Table of net spin moments per atom for crystals that contain chromium

This entry holds the net spin moments per atom of 8 crystals that contain chromium, as calculated with r2SCAN in VASP. Unlike the other columns, the mean atomic mass is taken from the formula rather than calculated.

| crystal | structure | net moment per atom (μB) | mean atomic mass (u) |
|---|---|---|---|
| KCrS2 | R-3m | 0.8 | 38.80 |
| CrF3 | R-3c | 0.8 | 27.25 |
| CrBO3 | R-3c | 0.6 | 22.16 |
| NbCrO4 | Cmcm | 0.5 | 34.82 |
| TiNbCr2O8 | Cmmm | 0.4 | 31.06 |
| V2CrRh5 | Amm2 | 0.3 | 83.55 |
| LaCrTeO6 | P-31c | 0.3 | 46.06 |
| Cr4AlGa | P4/mmm | 0.0 | 50.78 |

On the whole, the mean atomic mass falls as the net spin moment per atom rises: where the net spin moment per atom is larger, the mean atomic mass is mostly lower. For KCrS2 and TiNbCr2O8 the order is different: KCrS2 has the larger net spin moment per atom (0.8 μB versus 0.4 μB), while its mean atomic mass (38.80 u) is higher than that of TiNbCr2O8 (31.06 u).